# Calculated formation energy, density and volume per atom of crystals that contain arsenic

This page gives calculated formation energy, density and volume per atom for 15 crystals that contain arsenic. The calculations were done in GPAW at the PBE level. The mean atomic mass is simply derived from the formula, so it does not depend on the calculations.

| crystal | mean atomic mass (u) | formation energy (eV/atom) | density (g/cm³) | volume per atom (Å³) |
|---|---|---|---|---|
| Nb3V3As2 (R32) | 73 | -0.3622 | 7.9 | 15.199 |
| Mn4SbAs3 (P-6m2) | 71 | -0.1431 | 6.9 | 17.013 |
| Nb6As5P (C2) | 80 | -0.7492 | 7.7 | 17.392 |
| BeGeAsP (Pm) | 47 | -0.1704 | 4.1 | 19.097 |
| Al2BSbAs2 (I-4m2) | 56 | 0.0423 | 4.2 | 22.113 |
| Ga4As3P (Amm2) | 67 | -0.3557 | 4.8 | 23.273 |
| GaAs (zinc blende) | 72 | -0.3488 | 5.0 | 23.986 |
| AlInAsP (R3m) | 62 | -0.3597 | 4.1 | 24.844 |
| Ga2InAs3 (C222_1) | 80 | -0.3060 | 5.2 | 25.711 |
| Ga3SbAs2 (I-4m2) | 80 | -0.2637 | 5.1 | 25.926 |
| GaInAs2 (C2) | 84 | -0.2878 | 5.2 | 26.591 |
| HfTl2As2S6 (P-3) | 84 | -0.6270 | 5.3 | 26.686 |
| AlIn3As4 (Pmm2) | 84 | -0.3019 | 5.0 | 27.800 |
| RbCd2AsSe (I-4m2) | 93 | -0.4631 | 4.4 | 34.883 |
| Cs6AsP (P-6m2) | 113 | -0.2033 | 3.8 | 49.681 |

The largest volume per atom in the table belongs to Cs6AsP (49.681 Å³), the smallest volume per atom to Nb3V3As2 (15.199 Å³). There is a rough trend that the volume per atom is larger where the mean atomic mass is higher. The trend breaks for Nb6As5P and AlInAsP. Nb6As5P has a mean atomic mass of 80 u and AlInAsP one of 62 u, yet the volume per atom is 17.392 Å³ for Nb6As5P and 24.844 Å³ for AlInAsP, so smaller for Nb6As5P.